**Calculation record: minimum direct gaps of crystals of three elements**

For 8 crystals of three elements, the minimum direct gaps were calculated with HSEsol, using VASP 6.6.1, and are listed below. Before these calculations, all structures had been relaxed with PBE. The mean atomic mass requires no calculation. It is fixed by the formula.

| crystal | minimum direct gap (eV) | mean atomic mass (u) |
|---|---|---|
| MgSiN2 (P3m1) | 2.725 | 20.1 |
| CaSnF4 (P2_1) | 4.915 | 39.1 |
| BaTiO3 (P4mm) | 3.758 | 46.6 |
| Hf3TiO8 (P-4m2) | 3.784 | 59.3 |
| HfGeO3 (Amm2) | 4.195 | 59.8 |
| ZnSnP2 (I-42d) | 1.439 | 61.5 |
| La2WO6 (R-3) | 4.328 | 62.0 |
| CuAgBr2 (R3m) | 1.895 | 82.8 |

No consistent trend connects the mean atomic mass with the minimum direct gap here. The 4 crystals that contain oxygen have a mean minimum direct gap of 4.016 eV, the others a mean of 2.744 eV.

The mean atomic mass of ZnSnP2, 61.5 u, is close to that of La2WO6, 62.0 u. Their minimum direct gaps differ clearly: 1.439 eV against 4.328 eV. In the table, the minimum direct gap of CaSnF4 (4.915 eV) is the largest, and that of ZnSnP2 (1.439 eV) the smallest.